Computed substitution energy, change in volume per atom and density of states near the Fermi level, point defects in crystals that contain bismuth

The table lists substitution energy, change in volume per atom and density of states near the Fermi level for 9 point defects in crystals that contain bismuth, calculated with PBE in VASP 6.6.1.

```
crystal	crystal structure	defect	substitution energy (eV)	change in volume (%)	DOS within 0.4 eV of the Fermi level (states/eV per atom)
CuBiTeO	P4/nmm	N-doped, cell of 32 atoms	2.651	1.34	0.176
CuAuSnBi	P3m1	Sb-doped, cell of 36 atoms	0.144	0.04	0.392
RuBiO3	R3c	Ge-doped, cell of 30 atoms	0.325	-0.04	0.652
Rb2Sc2Bi2S	I4/mmm	Sb-doped, cell of 35 atoms	-0.282	-0.35	0.285
Au4PbBi	I-4m2	Sn-doped, −0.8% biaxial strain in the (001) plane, cell of 24 atoms	0.070	-0.38	0.340
La4Bi3	I-43d	Y-doped, cell of 28 atoms	0.337	-0.91	1.022
InBi	P4/nmm	Zn-doped, cell of 32 atoms	0.451	-1.03	0.402
PdBi	NiAs type	As-doped, cell of 32 atoms	0.280	-1.46	0.512
La2Bi	I4/mmm	Ta-doped, cell of 30 atoms	3.991	-2.83	1.146
```

The change in volume per atom spans -2.83 % (Ta-doped La2Bi) to 1.34 % (N-doped CuBiTeO). Crystals with a larger change in volume per atom mostly have a lower density of states near the Fermi level. Not every pair follows this. For Sb-doped CuAuSnBi the change in volume per atom is 0.04 %, for Sb-doped Rb2Sc2Bi2S it is -0.35 %, yet the density of states near the Fermi level of Sb-doped CuAuSnBi, at 0.392 states/eV per atom, is higher than the 0.285 states/eV per atom of Sb-doped Rb2Sc2Bi2S.